Calculated density of states near the Fermi level, distance to the site's neighbours and maximum atomic spin moment of point defects in crystals that contain ruthenium

Using the unnamed code with PBEsol, the density of states near the Fermi level, distance to the site's neighbours and maximum atomic spin moment were calculated for 6 point defects in crystals that contain ruthenium, and the results are collected below.

\begin{tabular}{lrrrrr}
\hline
crystal & crystal structure & defect & DOS within 0.4 eV of the Fermi level (states/eV per atom) & mean distance to neighbours (Å) & max. spin moment of an atom (μB) \\
\hline
Ba2TiRuO6 & Fm-3m & Zr-doped, cell of 40 atoms & 0.3 & 2.051 & 1.03 \\
Ba4LaRu3O12 & C2/m & Mn-doped, cell of 40 atoms & 0.4 & 1.927 & 2.38 \\
Ti4NiRu5 & P4/mmm & 10\% Fe & 0.7 & 2.730 & 2.38 \\
Ba2RuSnO6 & P4/mmm & Cr-doped, cell of 40 atoms & 0.4 & 1.953 & 1.80 \\
Ru & hcp & Gd-doped, cell of 36 atoms & 0.9 & 2.763 & 6.88 \\
BaRuO3 & cubic perovskite & Rb-doped, cell of 35 atoms & 0.7 & 2.859 & 0.73 \\
\hline
\end{tabular}

In general, the density of states near the Fermi level is higher where the distance to the site's neighbours is larger, although the trend is not strict. Zr-doped Ba2TiRuO6 and Mn-doped Ba4LaRu3O12 run against this tendency. The distance to the site's neighbours of Zr-doped Ba2TiRuO6 is larger (2.051 Å against 1.927 Å), yet its density of states near the Fermi level is lower (0.3 states/eV per atom against 0.4 states/eV per atom). The density of states near the Fermi level ranges from 0.3 states/eV per atom for Zr-doped Ba2TiRuO6 to 0.9 states/eV per atom for Gd-doped Ru.